Here we list 13 crystals of space group R3c together with their band gaps. The values are results of LAK calculations that we run in VASP. We take the structures from an earlier relaxation with PBEsol. The mean atomic mass is not a calculated result. It follows from the formula.

| crystal | mean atomic mass (u) | band gap (eV) |
|---|---|---|
| AlGaO3 | 28.9 | 5.0 |
| HfZnO3 | 58.4 | 4.5 |
| LiTaO3 | 47.2 | 4.5 |
| LiNbO3 | 29.6 | 4.1 |
| ScBiO3 | 60.4 | 3.7 |
| AlBiO3 | 56.8 | 3.6 |
| TiZnO3 | 32.2 | 3.4 |
| NaNbO3 | 32.8 | 3.3 |
| ZnSnO3 | 46.4 | 2.2 |
| Au3AsS3 | 108.9 | 1.8 |
| NaSbS3 | 48.2 | 0.6 |
| NbAgS3 | 59.4 | 0.5 |
| TiAlO3 | 24.6 | 0.0 |

For band gap, the values run between 0.0 eV for TiAlO3 and 5.0 eV for AlGaO3. In this table, mean atomic mass and band gap show no clear relation.